Calculated mean nearest-neighbour distance and density of crystals of three elements

For 10 crystals of three elements, the mean nearest-neighbour distance and density were calculated with MACE-MPA-0, using MACE 0.3.16, and the results are collected in the following table. The column of mean atomic masses was derived from the formulas, not from the calculations.

```json
[
  {"crystal": "Y3InN4", "structure": "Pmmm", "mean nearest-neighbour distance (Å)": 2.42, "density (g/cm³)": 6.3, "mean atomic mass (u)": 54.70},
  {"crystal": "Cr3CoAs4", "structure": "P2/m", "mean nearest-neighbour distance (Å)": 2.47, "density (g/cm³)": 6.8, "mean atomic mass (u)": 64.33},
  {"crystal": "Ta2SiC", "structure": "P4/mmm", "mean nearest-neighbour distance (Å)": 2.39, "density (g/cm³)": 12.2, "mean atomic mass (u)": 100.50},
  {"crystal": "SiGeO4", "structure": "P312", "mean nearest-neighbour distance (Å)": 1.66, "density (g/cm³)": 2.6, "mean atomic mass (u)": 27.45},
  {"crystal": "Si3GeO8", "structure": "P1", "mean nearest-neighbour distance (Å)": 1.64, "density (g/cm³)": 2.2, "mean atomic mass (u)": 23.74},
  {"crystal": "TiNi4W", "structure": "C2/m", "mean nearest-neighbour distance (Å)": 2.56, "density (g/cm³)": 10.4, "mean atomic mass (u)": 77.75},
  {"crystal": "Zn3CdSe4", "structure": "P3m1", "mean nearest-neighbour distance (Å)": 2.51, "density (g/cm³)": 5.1, "mean atomic mass (u)": 78.05},
  {"crystal": "ZrTiC2", "structure": "P4/mmm", "mean nearest-neighbour distance (Å)": 2.28, "density (g/cm³)": 5.7, "mean atomic mass (u)": 40.78},
  {"crystal": "Cu5Au3Sb8", "structure": "P-3m1", "mean nearest-neighbour distance (Å)": 2.71, "density (g/cm³)": 9.0, "mean atomic mass (u)": 117.67},
  {"crystal": "NiPdGe2", "structure": "Pmc2_1", "mean nearest-neighbour distance (Å)": 2.43, "density (g/cm³)": 8.6, "mean atomic mass (u)": 77.59}
]
```

The density and the mean atomic mass are seen to rise together in most cases, so that crystals with a higher density tend to show a higher mean atomic mass. If Cr3CoAs4 is compared with Zn3CdSe4, the tendency is seen to be reversed. The density of Cr3CoAs4 (6.8 g/cm³) is higher than that of Zn3CdSe4 (5.1 g/cm³), whereas its mean atomic mass (64.33 u) is lower than that of Zn3CdSe4 (78.05 u). It may be asked why Zn3CdSe4 is less dense than Cr3CoAs4 despite its heavier atoms. The answer lies in the volume per atom, which is 25.268 Å³ for Zn3CdSe4 and 15.708 Å³ for Cr3CoAs4. Density being mass per volume, the larger volume decides the comparison. The highest density in the table is found for Ta2SiC, at 12.2 g/cm³, and the lowest density for Si3GeO8, at 2.2 g/cm³.